Values of Young's modulus and formation energy are given for 8 crystals of four elements. All were obtained from PET-OMAD-S calculations performed with UPET.

```
crystal      structure  Young's modulus (GPa)  formation energy (eV/atom)
KTeCN             Pbcm                   16.5                       −0.12
Al2Ga4Sb3P3       P3m1                   76.8                       −0.19
Pd4Ge2SnPb          Cc                  101.5                       −0.47
Mg6As2PBr3         R32                   40.1                       −0.78
Mg14SiGeN12       I222                  193.3                       −0.80
Mg2SiSnN4          I-4                  183.0                       −0.84
Y2AlInN4          P2/m                  219.8                       −1.11
HfV5CN5           P3m1                  390.2                       −1.17
```

The formation energy tends to fall as the Young's modulus rises across the table. Al2Ga4Sb3P3 and Mg6As2PBr3 are one exception. Al2Ga4Sb3P3 has the higher Young's modulus of the two, 76.8 GPa compared with 40.1 GPa, while its formation energy, −0.19 eV/atom, is higher than that of Mg6As2PBr3, −0.78 eV/atom.